Band gaps of crystals that contain phosphorus

Below are band gaps of 8 crystals that contain phosphorus, calculated with HSEsol using VASP. The calculations start from structures already relaxed with PBEsol. The column of mean atomic mass is taken from the formulas alone.

| crystal | band gap (eV) | mean atomic mass (u) |
|---|---|---|
| AlPO4 (P3_121) | 7.5 | 20.3 |
| Ca2MgP2O8 (R-3m) | 6.7 | 22.6 |
| Al2SbP (P3m1) | 0.9 | 51.7 |
| Al4Ga4As5P3 (Pm) | 1.8 | 53.4 |
| GaBSbP (P3m1) | 1.3 | 58.3 |
| GaInP2 (R3m) | 1.5 | 61.6 |
| GaIn2Sb2P (P3m1) | 0.0 | 95.6 |
| In4Sb3P (P-43m) | 0.3 | 106.9 |

As a rule, the entries with a higher mean atomic mass are those with a smaller band gap. GaInP2 and Al2SbP go against this: GaInP2 has the higher mean atomic mass of the two (61.6 u against 51.7 u), yet its band gap is larger, 1.5 eV against 0.9 eV. AlPO4 and GaIn2Sb2P mark the two ends of the range in band gap, with 7.5 eV and 0.0 eV.